For 16 crystals of space group P4/mmm, the mean nearest-neighbour distance, minimum direct gap and density were calculated with r2SCAN+D3(BJ) using the unnamed code, and the results are collected in the table below.

| crystal | mean nearest-neighbour distance (Å) | minimum direct gap (eV) | density (g/cm³) |
|---|---|---|---|
| SrZrAl2O6 | 1.97 | 2.76 | 5.51 |
| LaTi2CuO6 | 2.07 | 1.59 | 5.71 |
| LiLaTi2O6 | 2.07 | 2.67 | 4.88 |
| NaLaTi2O6 | 2.08 | 2.64 | 5.08 |
| LaTi2AgO6 | 2.08 | 2.56 | 6.27 |
| Ca2ScTaO6 | 2.10 | 2.45 | 5.24 |
| Ca2TaInO6 | 2.11 | 3.27 | 5.93 |
| BaSrTi2O6 | 2.12 | 2.44 | 5.66 |
| Ca2TaTlO6 | 2.14 | 3.01 | 6.68 |
| ScAlN2 | 2.14 | 1.11 | 4.19 |
| Ba2HfTiO6 | 2.18 | 2.88 | 7.33 |
| LaHf2CuO6 | 2.19 | 1.63 | 8.12 |
| LaZr2CuO6 | 2.20 | 1.59 | 5.85 |
| BaCaZr2O6 | 2.23 | 4.13 | 5.31 |
| SrZrSO2 | 2.34 | 2.92 | 4.58 |
| SrZrSeO2 | 2.38 | 2.75 | 5.13 |

At the top of the range for mean nearest-neighbour distance is SrZrSeO2, with 2.38 Å. At the bottom is SrZrAl2O6, with 1.97 Å. Knowing the mean nearest-neighbour distance of a crystal in this table tells us little about its minimum direct gap. The mean nearest-neighbour distance does not change in one direction along the series LaTi2CuO6 2.07 Å, LaZr2CuO6 2.20 Å, LaHf2CuO6 2.19 Å, even though only one element is replaced down its group. Some of the crystals considered here are hypothetical, and calculations of this sort do not reveal which of them could be made.